### Overview of Poisson's ratio and mean nearest-neighbour distance for crystals of space group R32

The table below lists the Poisson's ratio and mean nearest-neighbour distance of 15 crystals of space group R32, all calculated with SevenNet-l3i5 in SevenNet. Keep in mind that these calculations say nothing about whether every crystal here can be made. Some are known only on paper.

| crystal | Poisson's ratio | mean nearest-neighbour distance (Å) |
|---|---|---|
| HgPbO3 | 0.41 | 2.243 |
| VMo2N3 | 0.34 | 2.142 |
| VCr2N3 | 0.29 | 2.028 |
| Ta2VN3 | 0.29 | 2.190 |
| PtRu5 | 0.38 | 2.675 |
| NbCrWN3 | 0.35 | 2.125 |
| MgSnO3 | 0.29 | 2.067 |
| AlInS3 | 0.35 | 2.477 |
| Hf3Mo3Sn2 | 0.36 | 2.737 |
| Sc4Se3O3 | 0.38 | 2.312 |
| ScAl2GaO6 | 0.30 | 1.932 |
| LiTa2AgO6 | 0.29 | 2.051 |
| Nb3V3As2 | 0.33 | 2.550 |
| KBe2BCl2O3 | 0.24 | 1.794 |
| NaLiTa2O6 | 0.25 | 2.041 |

- There is a rough trend that the mean nearest-neighbour distance is larger where the Poisson's ratio is higher.
- HgPbO3 and Hf3Mo3Sn2 do not follow this. The Poisson's ratio of HgPbO3 is higher (0.41 versus 0.36), but its mean nearest-neighbour distance of 2.243 Å is smaller than the 2.737 Å of Hf3Mo3Sn2.
- In terms of mean nearest-neighbour distance, KBe2BCl2O3 sits at the low end with 1.794 Å and Hf3Mo3Sn2 at the high end with 2.737 Å.